For 9 crystals of space group R-3c, the mean nearest-neighbour distance and degree of spin polarisation near the Fermi level given below were obtained from PBE calculations performed in VASP.

```
crystal,mean nearest-neighbour distance (Å),degree of spin polarisation (%)
Mn2S3,2.2776,73.62
PrTiO3,2.0903,72.84
YTiO3,2.0669,87.31
ScTiO3,2.0244,87.85
Mn2O3,2.0001,56.29
V2O3,1.9723,40.49
Fe2O3,1.8979,97.97
RuH3,1.7439,9.79
MnBO3,1.5206,100.00
```

Sorting the crystals by mean nearest-neighbour distance does not produce any clear ordering in degree of spin polarisation near the Fermi level.